# Overview of band gap and maximum atomic spin moment in crystals of 5 elements

The table lists the band gap and maximum atomic spin moment of 10 crystals of 5 elements, calculated with r2SCAN in VASP 6.6.1.

```
crystal,band gap (eV),max. spin moment of an atom (μB)
KMnCO3F (P-6m2),2.88,4.63
KLaTaFeO6 (F-43m),0.95,4.14
Ca2Fe2BrClO4 (Cm),0.84,4.09
LaScFeBiO6 (R3),1.79,4.09
Mg4Zn2CoNiF16 (P-1),1.98,2.77
BaCaCoWO6 (F-43m),0.00,2.71
K2SrNiN6O12 (Fm-3),1.87,1.48
CeCu2BiSe2O2 (P4mm),0.00,0.93
TiNbSiGeO8 (I-4m2),0.00,0.76
TaNbIr4Mo2Si4 (Pm),0.00,0.69
```

KMnCO3F shows the largest maximum atomic spin moment in the table (4.63 μB). The smallest maximum atomic spin moment belongs to TaNbIr4Mo2Si4 (0.69 μB). Crystals with a larger band gap tend to have a larger maximum atomic spin moment as well, though not without exception. Mg4Zn2CoNiF16 is an exception to this: its band gap is larger than that of KLaTaFeO6 (1.98 eV against 0.95 eV), yet its maximum atomic spin moment is smaller (2.77 μB against 4.14 μB).